Table contents: net spin moment per atom and degree of spin polarisation near the Fermi level of 9 crystals of two elements, from PW91 calculations performed with GPAW. Geometries were taken from a preceding LDA relaxation. The mean atomic mass is not a calculated quantity. It follows directly from the chemical formula.

| crystal | net moment per atom (μB) | degree of spin polarisation (%) | mean atomic mass (u) |
|---|---|---|---|
| MnSi (P2_13) | 0.4 | 35.0 | 41.51 |
| NiPt (R-3m) | 0.5 | 61.4 | 126.89 |
| NiPd (R-3m) | 0.5 | 75.1 | 82.56 |
| Fe4N (Pm-3m) | 1.4 | 14.0 | 47.48 |
| MnFe (CsCl type) | 1.5 | 55.8 | 55.39 |
| Fe4C (Pm-3m) | 1.5 | 50.5 | 47.08 |
| Fe4P (Pm-3m) | 1.5 | 33.3 | 50.87 |
| FePt (CsCl type) | 1.7 | 79.5 | 125.46 |
| FeCo (CsCl type) | 2.2 | 60.4 | 57.39 |

The highest degree of spin polarisation near the Fermi level is found for FePt, the lowest degree of spin polarisation near the Fermi level for Fe4N. The data show a general trend of mean atomic mass rising with degree of spin polarisation near the Fermi level. For MnSi and Fe4N the trend does not hold: MnSi has the higher degree of spin polarisation near the Fermi level (35.0 %, 14.0 % for Fe4N), and its mean atomic mass of 41.51 u is lower than the 47.48 u of Fe4N. Fe4C and Fe4P also depart from the trend. Fe4C has the higher degree of spin polarisation near the Fermi level (50.5 % against 33.3 %), but its mean atomic mass is lower than that of Fe4P (47.08 u against 50.87 u). For NiPt and FeCo, degree of spin polarisation near the Fermi level agrees closely (61.4 % against 60.4 %), but mean atomic mass does not (126.89 u against 57.39 u).